Results for films that contain manganese: work function, density of states near the Fermi level and mean nearest-neighbour distance

The table lists the work function, density of states near the Fermi level and mean nearest-neighbour distance of 13 films that contain manganese. All values were calculated with PBE in VASP.

\begin{tabular}{lrrrrr}
\hline
crystal & crystal structure & film & work function (eV) & DOS within 0.2 eV of the Fermi level (states/eV per atom) & mean nearest-neighbour distance (Å) \\
\hline
MnNi6Pt(111) & – & 8 Å, Mn at the surface & 4.9 & 1.296 & 2.522 \\
MnFe2(010) & Cmmm & 8.0 Å & 4.8 & 1.238 & 2.397 \\
MnPt3(111) & Cu3Au type & 4.5 Å & 5.2 & 1.181 & 2.729 \\
Nb2Mn(0001) & – & 11 Å, Nb at the surface & 3.4 & 1.036 & 2.638 \\
LaMn2Si2(101) & I4/mmm & 3.8 Å & 4.6 & 0.831 & 2.497 \\
MnRuP2(010) & Pmc2\_1 & 6.1 Å & 4.2 & 0.817 & 2.238 \\
Mn3Ni2O5(001) & – & 11 Å, Ni at the surface & 4.5 & 0.712 & 2.036 \\
Mn2ZnNi(110) & P4/mmm & 4.1 Å & 4.4 & 0.688 & 2.472 \\
MnTe2(001) & Pa-3 & 9.6 Å & 4.7 & 0.663 & 2.705 \\
MnB(001) & Pnma & 8.2 Å & 4.8 & 0.656 & 1.935 \\
MnTe(10-10) & NiAs type & 11.0 Å & 4.7 & 0.625 & 2.808 \\
KMnP(100) & P4/nmm & 3.8 Å & 3.3 & 0.569 & 2.548 \\
TaMnSi4(100) & C2/m & 11.7 Å & 4.6 & 0.508 & 2.481 \\
\hline
\end{tabular}

Sorted by mean nearest-neighbour distance, the table starts with MnB(001) at 1.935 Å. It ends with MnTe(10-10) at 2.808 Å. Sorting the crystals by work function does not put them in any clear order of mean nearest-neighbour distance.